This table covers 10 crystals that contain lanthanum. For each of them it gives the volume per atom and transverse speed of sound. The values come from PET-OMAD-S calculations run in UPET 0.3.1.

```
crystal      structure  volume per atom (Å³)  transverse speed of sound (km/s)
SrLaCu4Si4        Cmmm                16.643                               3.3
La3YS4           Pm-3m                23.444                               2.3
LaCl3           P6_3/m                27.311                               1.9
LaAu         CsCl type                25.902                               1.0
La2SbAs         P4/mmm                31.546                               1.4
LaZnGaPt           R3m                20.741                               1.5
La3AlN           Pm-3m                26.004                               2.3
LaSc4InN6         C2/m                12.551                               3.9
SrLa3       Cu3Au type                37.394                               1.1
La2PS           P4/mmm                25.769                               2.2
```

LaSc4InN6 has the highest transverse speed of sound of the table, 3.9 km/s. LaAu has the lowest, 1.0 km/s. The volume per atom and the transverse speed of sound tend to move in opposite directions. This holds for most entries. An exception appears with La3AlN and LaZnGaPt. With 26.004 Å³, La3AlN has the larger volume per atom, while LaZnGaPt has 20.741 Å³. The transverse speed of sound of La3AlN, 2.3 km/s, is higher than the 1.5 km/s of LaZnGaPt. LaAu and La2PS have nearly the same volume per atom, 25.902 Å³ and 25.769 Å³. Their transverse speeds of sound differ clearly, 1.0 km/s against 2.2 km/s.